Data: gap between filled and empty levels, change in volume per atom and distance to the site's neighbours of 12 point defects in crystals that contain oxygen, each value calculated in the unnamed code with r2SCAN.

| crystal | crystal structure | defect | gap between filled and empty levels (eV) | change in volume (%) | mean distance to neighbours (Å) |
|---|---|---|---|---|---|
| LaTaO4 | Cmc2_1 | 6.25% Se | 2.8 | 5.2 | 2.5499 |
| HfSn3O8 | C222 | Si-doped, cell of 48 atoms | 2.8 | -2.5 | 1.8547 |
| Ti4Bi2O11 | C2/m | As-doped, cell of 51 atoms | 2.6 | 0.2 | 2.2560 |
| In2CdO4 | spinel | Ga-doped, cell of 56 atoms | 1.6 | -1.2 | 2.0315 |
| AlAgO2 | Pna2_1 | S-doped, cell of 32 atoms | 0.9 | 3.5 | 2.2492 |
| LuScSi2O7 | C2 | Sb-doped, cell of 44 atoms | 0.9 | 2.5 | 2.0196 |
| Ba2SnO4 | I4/mmm | P-doped, cell of 35 atoms | 0.7 | 5.0 | 2.4032 |
| YAlO3 | Pnma | Sn-doped, cell of 40 atoms | 0.5 | 5.0 | 2.1484 |
| La2MgGeO6 | R-3 | Ga-doped, cell of 70 atoms | 0.0 | 0.5 | 1.9640 |
| MnIn2O4 | spinel | Br-doped, cell of 28 atoms | 0.0 | 5.1 | 2.6975 |
| SnO2 | P4_2/mnm | Ag-doped, cell of 24 atoms | 0.0 | 0.5 | 2.0726 |
| Na2MoO4 | spinel | Ta-doped, cell of 56 atoms | 0.0 | 0.6 | 1.8566 |

In the table, Br-doped MnIn2O4 has the largest distance to the site's neighbours, at 2.6975 Å, and Si-doped HfSn3O8 has the smallest distance to the site's neighbours, at 1.8547 Å. In most cases, a crystal whose change in volume per atom is larger also has a larger distance to the site's neighbours. Sb-doped LuScSi2O7 and As-doped Ti4Bi2O11 run against this tendency. Sb-doped LuScSi2O7 has the larger change in volume per atom, 2.5 % against 0.2 %, but its distance to the site's neighbours, 2.0196 Å, is smaller than the 2.2560 Å of As-doped Ti4Bi2O11. Likewise, Ta-doped Na2MoO4 has a larger change in volume per atom than Ga-doped In2CdO4 (0.6 % vs. -1.2 %) and nevertheless a smaller distance to the site's neighbours (1.8566 Å vs. 2.0315 Å). With change in volume per atom values of 5.0 % and 5.1 %, Sn-doped YAlO3 and Br-doped MnIn2O4 are nearly alike in this respect, yet their distance to the site's neighbours is 2.1484 Å and 2.6975 Å, respectively.